Data set: minimum optical phonon frequency, maximum zone-centre phonon frequency without LO shift and volume per atom of crystals that contain aluminium

What follows is a table of minimum optical phonon frequency, maximum zone-centre phonon frequency without LO shift and volume per atom for 8 crystals that contain aluminium, computed with the unnamed plane-wave code at the RPBE level. No calculation is needed for the mean atomic mass, which is obtained from the composition given by the formula.

```
crystal  structure  min. optical phonon at Γ (cm⁻¹)  max. phonon at Γ, no LO shift (cm⁻¹)  mean atomic mass (u)  volume per atom (Å³)
GaAlAs2       P3m1                            65.12                                337.33                    62                  24.2
AlAs      wurtzite                            72.92                                342.94                    51                  24.0
GaAlP2        P3m1                            93.60                                417.33                    40                  21.4
TiAlIr2     P4/mmm                            88.38                                309.13                   115                  14.8
TiAlRh2     P4/mmm                           102.94                                292.84                    70                  14.6
TiAlCu2     P4/mmm                           118.19                                311.91                    50                  14.5
Al2NiRu     P4/mmm                           154.65                                366.75                    53                  13.2
LiAlO2        R-3m                           218.67                                694.95                    16                   8.5
```

Among the crystals listed, the highest maximum zone-centre phonon frequency without LO shift belongs to LiAlO2 (694.95 cm⁻¹) and the lowest maximum zone-centre phonon frequency without LO shift to TiAlRh2 (292.84 cm⁻¹). In general, the mean atomic mass runs against the maximum zone-centre phonon frequency without LO shift: where the maximum zone-centre phonon frequency without LO shift is higher, the mean atomic mass is usually lower.

An example that runs the other way is Al2NiRu, whose maximum zone-centre phonon frequency without LO shift of 366.75 cm⁻¹ is higher than the 311.91 cm⁻¹ of TiAlCu2, while its mean atomic mass, 53 u, is higher than the 50 u found for TiAlCu2. A close match in maximum zone-centre phonon frequency without LO shift does not imply a close match in mean atomic mass, as the comparison of TiAlIr2 and TiAlCu2 shows: their maximum zone-centre phonon frequencies without LO shift are 309.13 cm⁻¹ and 311.91 cm⁻¹, their mean atomic masses 115 u and 50 u. For the 3 crystals that contain titanium, the mean maximum zone-centre phonon frequency without LO shift comes to 304.63 cm⁻¹, against 431.86 cm⁻¹ for the other entries. With RPBE, calculated volumes are usually a little larger than the measured values, so the densities come out slightly low.